# Computed maximum gap near the Fermi level and distance to the site's neighbours of point defects in crystals that contain aluminium

The table lists the maximum gap near the Fermi level and distance to the site's neighbours of 13 point defects in crystals that contain aluminium, calculated with PBE in Quantum ESPRESSO.

\begin{tabular}{lrrrr}
\hline
crystal & crystal structure & defect & max. gap near the Fermi level (eV) & mean distance to neighbours (Å) \\
\hline
AlGa3In4N8 & Pm & Sn-doped, cell of 32 atoms & 0.33 & 2.116 \\
Sc3AlN4 & R-3m & Sn-doped, cell of 32 atoms & 0.41 & 2.207 \\
AlInCu2O4 & P-3m1 & Si-doped, cell of 32 atoms & 0.55 & 1.891 \\
AlInCdO4 & R3m & Si-doped, cell of 28 atoms & 0.88 & 1.782 \\
GaAlP2 & Cm & 25\% Zn & 1.42 & 2.373 \\
AlN & P6\_3/mmc & Ge-doped, cell of 32 atoms & 1.71 & 2.073 \\
Ga3AlN4 & P3m1 & C-doped, cell of 32 atoms & 1.82 & 1.976 \\
ScAl3N4 & Pm-3m & 12.5\% O & 1.86 & 2.173 \\
AlGa5N6 & R3 & Zn-doped, cell of 24 atoms & 1.99 & 2.034 \\
GaAl3N4 & Pmc2\_1 & In-doped, cell of 32 atoms & 2.95 & 2.115 \\
AlCl3 & – & 25\% Ge, sheet & 3.45 & 2.493 \\
LiAlO2 & P4\_12\_12 & Na-doped, cell of 32 atoms & 4.44 & 2.223 \\
AlF3 & ReO3 type & Mg-doped, cell of 32 atoms & 7.29 & 1.941 \\
\hline
\end{tabular}

The largest maximum gap near the Fermi level in the set belongs to Mg-doped AlF3, at 7.29 eV, while Sn-doped AlGa3In4N8 has the smallest maximum gap near the Fermi level, at 0.33 eV. Across these crystals, the maximum gap near the Fermi level does not follow the distance to the site's neighbours in any clear way. Although their distance to the site's neighbours is almost equal, at 2.207 Å for Sn-doped Sc3AlN4 and 2.223 Å for Na-doped LiAlO2, the two differ clearly in maximum gap near the Fermi level: 0.41 eV against 4.44 eV. The mean maximum gap near the Fermi level is 0.59 eV among the 3 crystals that contain indium and 2.73 eV among the rest.